Table of mean nearest-neighbour distance and surface energy for films with (100) faces

The values in the following table are the mean nearest-neighbour distance and surface energy of 10 films with (100) faces. I obtained them from SevenNet-l3i5 calculations carried out in SevenNet 0.13.0.

```
crystal,crystal structure,film,mean nearest-neighbour distance (Å),surface energy (J/m²)
AlFeF5(100),Immm,9.0 Å,1.83,0.62
NiPtSiGe(100),Pmn2_1,7.1 Å,2.36,1.25
TiCu(100),P4/nmm,4.7 Å,2.56,1.84
Ga2O3(100),C2/m,11.9 Å,1.89,0.44
ZrTiSi2(100),Pmn2_1,7.4 Å,2.54,1.81
SnO2(100),I4/m,10.8 Å,2.06,0.74
NiCu5(100),C2/m,6.1 Å,2.51,1.18
Pd2SiGe(100),Pmn2_1,5.1 Å,2.47,0.98
Li3PSe2S2(100),P-42_1m,12.3 Å,2.26,0.17
Zn2CdS3(100),Cmc2_1,5.9 Å,2.33,0.38
```

On the whole, the mean nearest-neighbour distance is larger where the surface energy is higher. The mean nearest-neighbour distance of AlFeF5(100) is smaller than that of Li3PSe2S2(100) (1.83 Å against 2.26 Å), even though AlFeF5(100) has the higher surface energy (0.62 J/m² against 0.17 J/m²). Of the crystals listed, TiCu(100) has the highest surface energy, 1.84 J/m², and Li3PSe2S2(100) the lowest, 0.17 J/m². I compared the 3 crystals that contain silicon with the remainder. Their mean surface energy is 1.35 J/m², that of the others 0.77 J/m².